### The electron affinity and band gap of films that contain hydrogen

For this report I calculated the electron affinity and band gap of 13 films that contain hydrogen with PBE, using GPAW 26.7.0, and the results are collected in the table.

```json
[
  {"crystal": "CsKH2(001)", "crystal structure": "–", "film": "11 Å, Cs at the surface", "electron affinity (eV)": 0.731, "band gap (eV)": 1.212},
  {"crystal": "Cs2HF(11-20)", "crystal structure": "R-3m", "film": "8.8 Å", "electron affinity (eV)": 0.762, "band gap (eV)": 2.316},
  {"crystal": "CsH(110)", "crystal structure": "CsCl type", "film": "10.9 Å", "electron affinity (eV)": 0.789, "band gap (eV)": 2.053},
  {"crystal": "LiHF2(11-20)", "crystal structure": "R-3m", "film": "7.6 Å", "electron affinity (eV)": 0.872, "band gap (eV)": 7.331},
  {"crystal": "K2HCl(11-20)", "crystal structure": "R-3m", "film": "6.4 Å", "electron affinity (eV)": 1.078, "band gap (eV)": 2.807},
  {"crystal": "Li5H2I3(110)", "crystal structure": "–", "film": "11 Å, H at the surface", "electron affinity (eV)": 1.359, "band gap (eV)": 2.711},
  {"crystal": "RbNaHI(110)", "crystal structure": "P4mm", "film": "9.2 Å", "electron affinity (eV)": 1.471, "band gap (eV)": 3.098},
  {"crystal": "Sr4HN2F(11-20)", "crystal structure": "–", "film": "8 Å, H at the surface", "electron affinity (eV)": 1.498, "band gap (eV)": 0.889},
  {"crystal": "KNaH2(001)", "crystal structure": "–", "film": "11 Å, Na at the surface", "electron affinity (eV)": 1.529, "band gap (eV)": 2.879},
  {"crystal": "MgH2(001)", "crystal structure": "rutile", "film": "9.0 Å", "electron affinity (eV)": 2.049, "band gap (eV)": 3.431},
  {"crystal": "BaSrH4(101)", "crystal structure": "P4/mmm", "film": "14.1 Å", "electron affinity (eV)": 2.777, "band gap (eV)": 1.252},
  {"crystal": "NaLiSiH6(110)", "crystal structure": "F-43m", "film": "10.0 Å", "electron affinity (eV)": 3.001, "band gap (eV)": 1.759},
  {"crystal": "Li2PdH4(101)", "crystal structure": "I4/mmm", "film": "14.7 Å", "electron affinity (eV)": 3.803, "band gap (eV)": 1.649}
]
```

For these crystals, knowing the band gap does not tell me much about the electron affinity. The band gap ranges from 0.889 eV for Sr4HN2F(11-20) to 7.331 eV for LiHF2(11-20).